## Calculated electron affinity, ionisation energy and minimum direct gap for films with (010) faces that contain antimony

We ran LAK calculations in VASP 6.6.1 for 9 films with (010) faces that contain antimony, and the table gives their electron affinity, ionisation energy and minimum direct gap. The geometries were taken from an earlier relaxation with PBEsol.

```
crystal          crystal structure                     film  electron affinity (eV)  ionisation energy (eV)  minimum direct gap (eV)
BiSbTe2Se(010)                  Cm                    8.5 Å                   4.133                   4.758                     0.77
Ga2InSb2P(010)                Imm2                    8.6 Å                   4.105                   4.559                     0.45
AlIn2Sb2P(010)                Imm2                   11.0 Å                   4.009                   4.651                     0.82
Ge2BiSbTe5(010)                 Cm                   12.1 Å                   3.937                   4.431                     0.51
AlGa2Sb2As(010)               Imm2                    8.5 Å                   3.856                   4.843                     1.19
Al2GaSbP2(010)                   –  12 Å, Sb at the surface                   3.783                   4.305                     0.95
Ge2Sb2Te5(010)                  Cm                    6.0 Å                   3.763                   4.162                     0.41
AlGa2SbAs2(010)               Imm2                    4.1 Å                   3.668                   5.092                     1.42
Al2GaInSb4(010)                 Cm                    4.4 Å                   3.592                   5.073                     1.75
```

Crystals with a larger minimum direct gap mostly have a higher ionisation energy as well. The tendency does not hold for Al2GaSbP2(010) and BiSbTe2Se(010). The minimum direct gap of Al2GaSbP2(010) is larger, at 0.95 eV against 0.77 eV, but its ionisation energy is lower: 4.305 eV against 4.758 eV.